# Point defects in crystals that contain titanium: maximum shift of a host atom, gap between filled and empty levels and outward shift of the neighbours

The table below holds 7 point defects in crystals that contain titanium. Its columns give the maximum shift of a host atom, gap between filled and empty levels and outward shift of the neighbours. The values come from calculations with PBEsol in VASP 6.6.1.

| crystal | crystal structure | defect | max. shift of a host atom (Å) | gap between filled and empty levels (eV) | mean outward shift of neighbours (Å) |
|---|---|---|---|---|---|
| TiO2 | Fd-3m | Ti vacancy, cell of 23 atoms | 0.034 | 0.0 | -0.03 |
| Mg2Ti3O8 | P6_3mc | Mg vacancy (6-fold site), cell of 25 atoms | 0.170 | 0.0 | 0.12 |
| HfTi3O8 | P2 | Ti vacancy (site 3 of 3), cell of 23 atoms | 0.287 | 0.0 | 0.16 |
| MgTi2CdO6 | R3 | Cd-on-Ti antisite (site 1 of 2), cell of 40 atoms | 0.242 | 0.3 | 0.19 |
| ZrTiPb2O6 | Pmm2 | O vacancy (next to 2 Ti), cell of 29 atoms | 0.235 | 0.8 | 0.19 |
| HfTiGe2O8 | Immm | O vacancy (next to 2 Ge and 1 Hf), cell of 35 atoms | 0.689 | 1.1 | -0.02 |
| HfTiO4 | P2_1/m | Hf-on-Ti antisite, cell of 24 atoms | 0.451 | 3.7 | 0.09 |

The O vacancy in HfTiGe2O8 has the largest maximum shift of a host atom here, 0.689 Å. The Ti vacancy in TiO2 has the smallest, 0.034 Å. The maximum shift of a host atom and the gap between filled and empty levels tend to go together. A larger maximum shift of a host atom mostly comes with a larger gap between filled and empty levels. One exception is the Ti vacancy in HfTi3O8 against the O vacancy in ZrTiPb2O6. The Ti vacancy in HfTi3O8 has the larger maximum shift of a host atom (0.287 Å against 0.235 Å). Yet its gap between filled and empty levels is smaller: 0.0 eV against 0.8 eV. Split the table into two groups. The 3 crystals that contain hafnium average 0.476 Å in maximum shift of a host atom. The rest average 0.170 Å.